The table lists outward shift of the neighbours, maximum shift of a host atom and gap between filled and empty levels for 6 point defects in crystals that contain magnesium, calculated with LDA in the unnamed code.

```
crystal       crystal structure                                               defect  mean outward shift of neighbours (Å)  max. shift of a host atom (Å)  gap between filled and empty levels (eV)
MgAl2O4                  spinel                         Mg vacancy, cell of 27 atoms                                 0.091                           0.10                                       0.0
MgBe2As2                  P-3m1                         Be vacancy, cell of 44 atoms                                 0.023                           0.12                                       0.0
MgSiO3                      R-3                          O vacancy, cell of 39 atoms                                -0.057                           0.17                                       3.9
MgSnN2                      R3m                         Sn vacancy, cell of 63 atoms                                 0.255                           0.39                                       0.0
Mg3Cd5Te6Se2                R3m          Se vacancy (next to 4 Cd), cell of 47 atoms                                -0.041                           0.81                                       0.9
MgCdS2                     P3m1  S vacancy (next to 1 Cd and 3 Mg), cell of 35 atoms                                -0.250                           0.82                                       1.9
```

The table shows a tendency for the gap between filled and empty levels to be smaller in crystals whose outward shift of the neighbours is larger. Against the trend, the O vacancy in MgSiO3, although its outward shift of the neighbours (-0.057 Å) is larger than that of the S vacancy in MgCdS2 (-0.250 Å), has a gap between filled and empty levels of 3.9 eV, which is larger than the 1.9 eV of the S vacancy in MgCdS2.